Surface energy and mean nearest-neighbour distance of films that contain cadmium

The table below gives the surface energy and mean nearest-neighbour distance of 17 films that contain cadmium. All values come from Stillinger-Weber calculations carried out in LAMMPS.

| crystal | crystal structure | film | surface energy (J/m²) | mean nearest-neighbour distance (Å) |
|---|---|---|---|---|
| ZnCdSeS(11-20) | P3m1 | 8.1 Å | 0.9 | 2.4250 |
| CdZnS2(11-20) | P3m1 | 7.9 Å | 1.0 | 2.3849 |
| CdTe(110) | zinc blende | 9.4 Å | 0.6 | 2.8170 |
| ZnCd2SeS2(010) | Imm2 | 12.1 Å | 0.9 | 2.4383 |
| CdHgS2(11-20) | R3m | 8.3 Å | 0.8 | 2.5293 |
| Zn2CdS3(110) | Cmc2_1 | 11.7 Å | 1.1 | 2.3767 |
| Zn2CdSe3(11-20) | P3m1 | 8.3 Å | 0.9 | 2.4771 |
| Cd3Se2S(010) | Imm2 | 12.7 Å | 0.8 | 2.5618 |
| CdS(110) | zinc blende | 18.5 Å | 0.9 | 2.5265 |
| Cd5HgS6(010) | Cm | 18.9 Å | 0.9 | 2.5273 |
| Cd3Te2Se(010) | Imm2 | 20.6 Å | 0.6 | 2.6887 |
| Zn4CdSeS4(11-20) | R3m | 7.8 Å | 1.1 | 2.3729 |
| Zn4CdTeSe4(11-20) | R3m | 8.2 Å | 0.8 | 2.4949 |
| Cd3HgTe3Se(11-20) | R3m | 11.3 Å | 0.6 | 2.7335 |
| ZnCdTeSe(11-20) | P3m1 | 8.7 Å | 0.7 | 2.5467 |
| ZnCd3Se2S2(010) | Cm | 10.3 Å | 0.9 | 2.4687 |
| ZnCd2Se3(100) | I-4m2 | 8.5 Å | 0.8 | 2.5365 |

The surface energy and the mean nearest-neighbour distance largely run against each other: where the surface energy is higher, the mean nearest-neighbour distance is usually smaller. One exception concerns Cd5HgS6(010) and Zn4CdTeSe4(11-20): Cd5HgS6(010) has the higher surface energy, 0.9 J/m² compared with 0.8 J/m², but its mean nearest-neighbour distance, 2.5273 Å, is larger than the 2.4949 Å of Zn4CdTeSe4(11-20). Among these crystals, CdTe(110) has the largest mean nearest-neighbour distance, 2.8170 Å, and Zn4CdSeS4(11-20) the smallest, 2.3729 Å.